## Crystals of space group C2/m that contain oxygen: calculated minimum direct gap, formation energy and volume per atom

Listed below are the calculated minimum direct gap, formation energy and volume per atom of 16 crystals of space group C2/m that contain oxygen. The calculations were done with PBEsol in Quantum ESPRESSO 7.5.

\begin{tabular}{lrrr}
\hline
crystal & minimum direct gap (eV) & formation energy (eV/atom) & volume per atom (Å³) \\
\hline
Na2TaO3 & 0.826 & -2.212 & 11.67 \\
NaCu7O4 & 0.920 & -0.507 & 13.31 \\
CsNa3O2 & 1.418 & -1.125 & 19.28 \\
In4SiO8 & 1.471 & -1.766 & 12.86 \\
LaAlAg2O4 & 1.698 & -1.924 & 14.79 \\
Mg2ZnCdO4 & 2.216 & -1.951 & 10.40 \\
Y2ScAu3O6 & 2.305 & -2.264 & 15.26 \\
Mg2TiGeO6 & 2.463 & -2.531 & 9.43 \\
MgV2O6 & 2.706 & -2.514 & 13.16 \\
NaTi2BiO6 & 2.900 & -2.451 & 15.18 \\
SrCa3O4 & 3.673 & -2.985 & 14.37 \\
YScO3 & 3.837 & -3.557 & 13.31 \\
ScTaO4 & 4.174 & -3.270 & 13.50 \\
Ba2CaB2O6 & 4.175 & -2.941 & 13.63 \\
Y2SiGeO7 & 4.454 & -3.004 & 13.48 \\
YTaO4 & 4.455 & -3.276 & 15.02 \\
\hline
\end{tabular}

The minimum direct gap is largest for YTaO4 (4.455 eV) and smallest for Na2TaO3 (0.826 eV). Looking down the table, one sees that the formation energy mostly runs opposite to the minimum direct gap: crystals with a larger minimum direct gap usually have a lower formation energy.

A comparison of In4SiO8 with Na2TaO3 runs against this tendency: In4SiO8 has a larger minimum direct gap (1.471 eV against 0.826 eV), and yet its formation energy, -1.766 eV/atom, is higher than the -2.212 eV/atom of Na2TaO3. The 4 crystals that contain sodium have a mean minimum direct gap of 1.516 eV, compared with 3.136 eV for the remaining crystals.